Calculations with r2SCAN+D3(BJ)-ATM in the unnamed plane-wave code have given us the surface energy, electron affinity, ionisation energy and mean nearest-neighbour distance of 8 films with (11-20) faces that contain phosphorus, which are set out in the table below.

```
crystal,crystal structure,film,surface energy (J/m²),electron affinity (eV),ionisation energy (eV),mean nearest-neighbour distance (Å)
BP(11-20),R-3m,8.1 Å,2.301,5.0,5.542,1.8120
ZnAlPS(11-20),R3m,17.2 Å,0.914,3.8,6.048,2.2995
AlGaInP3(11-20),P3m1,4.0 Å,0.769,3.6,5.915,2.3199
Ga2SbP(11-20),R3m,8.3 Å,0.653,3.9,5.074,2.4129
GaIn4P5(11-20),R3m,6.1 Å,0.867,4.6,5.452,2.4690
InP(11-20),wurtzite,8.4 Å,0.743,3.7,5.609,2.5141
In4AsP3(11-20),P3m1,10.5 Å,0.706,3.9,5.430,2.5384
CsCd4P3(11-20),R-3m,6.5 Å,0.604,3.8,4.194,2.6899
```

Looking across the table, the mean nearest-neighbour distance and the surface energy mostly move in opposite directions, so that a larger mean nearest-neighbour distance usually comes with a lower surface energy. The comparison between InP(11-20) and Ga2SbP(11-20) runs the other way. Although the mean nearest-neighbour distance of InP(11-20) is larger, at 2.5141 Å against 2.4129 Å, its surface energy is higher, at 0.743 J/m² against 0.653 J/m². The largest mean nearest-neighbour distance in the table belongs to CsCd4P3(11-20) (2.6899 Å), and the smallest to BP(11-20) (1.8120 Å).